Crystals that contain oxygen compared by volume per atom and density

The table below lists the volume per atom and density of 9 crystals that contain oxygen, as calculated with PET-OMat-S in UPET.

| crystal | structure | volume per atom (Å³) | density (g/cm³) |
|---|---|---|---|
| ZrTiO4 | Cmmm | 11.878 | 4.732 |
| InSb3Se2O4 | Amm2 | 17.329 | 6.727 |
| Sr2TiBiO6 | Fm-3m | 14.402 | 6.089 |
| CO2 | P3_121 | 7.424 | 3.281 |
| MgPb2TeO6 | P4/mmm | 13.444 | 8.180 |
| HfSnO4 | P2_12_12 | 12.391 | 8.068 |
| CrAl3O6 | R3 | 9.133 | 4.162 |
| GaFeO3 | R-3 | 10.318 | 5.587 |
| ScTiSb2O6 | Pmm2 | 14.107 | 5.089 |

Of the crystals listed, InSb3Se2O4 has the largest volume per atom, at 17.329 Å³, and CO2 the smallest volume per atom, at 7.424 Å³. A larger volume per atom is, for the most part, accompanied by a higher density. InSb3Se2O4 departs from this tendency. Its volume per atom is larger than that of MgPb2TeO6 (17.329 Å³ against 13.444 Å³), yet its density is lower (6.727 g/cm³ against 8.180 g/cm³). The density of a crystal equals its mean atomic mass divided by its volume per atom. With the mass in u and the volume in Å³, multiplying by 1.6605 gives the density in g/cm³.